This table collects calculated formation energy, lattice parameter a and density for 7 crystals of space group P3m1 that contain chlorine, obtained with r2SCAN+rVV10 in the unnamed code. The mean atomic mass column is derived from the formula, not from the calculations.

| crystal | formation energy (eV/atom) | a (Å) | mean atomic mass (u) | density (g/cm³) |
|---|---|---|---|---|
| TiAsCl | −1.129 | 3.5074 | 52.7 | 4.067 |
| Y2Bi2PCl | −0.870 | 3.9217 | 110.4 | 6.318 |
| Sc2Bi2AsCl | −0.731 | 3.7510 | 103.0 | 6.500 |
| Y2Bi2SbCl | −0.697 | 4.1889 | 125.5 | 6.530 |
| Y2Bi2AsCl | −0.840 | 3.9797 | 117.7 | 6.543 |
| Y2Bi2NCl | −0.903 | 3.5334 | 107.5 | 7.277 |
| Lu2Bi2AsCl | −0.754 | 3.8620 | 146.4 | 8.621 |

The values of lattice parameter a span from 4.1889 Å for Y2Bi2SbCl down to 3.5074 Å for TiAsCl. The lattice parameter a and the mean atomic mass tend to rise together across the table. Y2Bi2AsCl and Lu2Bi2AsCl are one exception to this tendency: Y2Bi2AsCl has the larger lattice parameter a (3.9797 Å against 3.8620 Å), yet its mean atomic mass is lower (117.7 u against 146.4 u).

Whether all of these crystals can be made is not shown by the calculations. Some exist only on paper.